**A table of mean nearest-neighbour distance and density for crystals of space group R-3m**

For 16 crystals of space group R-3m, the table gives the mean nearest-neighbour distance and density. These are calculated values, obtained with r2SCAN in the unnamed plane-wave code.

```
crystal	mean nearest-neighbour distance (Å)	density (g/cm³)
Ta5W3C8	2.207	14.9
CdAg2	2.919	9.9
ZnCd3Se4	2.780	6.8
V2AlC	2.198	4.8
LaY4N5	2.477	6.1
LaY4P5	2.869	4.5
GeSnO2	2.422	6.3
Zr5Al2C3	2.443	5.5
Al2Cu3Ru3	2.467	8.9
Nb2Mo3	2.747	9.5
LaTaP2Cl2	2.597	5.4
LaY4As5	2.939	5.6
LaCo2Ge	2.486	7.7
Cd2HgO3	2.149	8.7
ZrHfO4	2.192	8.5
Zr2AlRh4As	2.635	9.1
```

Knowing the mean nearest-neighbour distance of a crystal here tells you little about its density. For Ta5W3C8 and V2AlC, the mean nearest-neighbour distance hardly differs (2.207 Å against 2.198 Å), whereas the density does (14.9 g/cm³ against 4.8 g/cm³).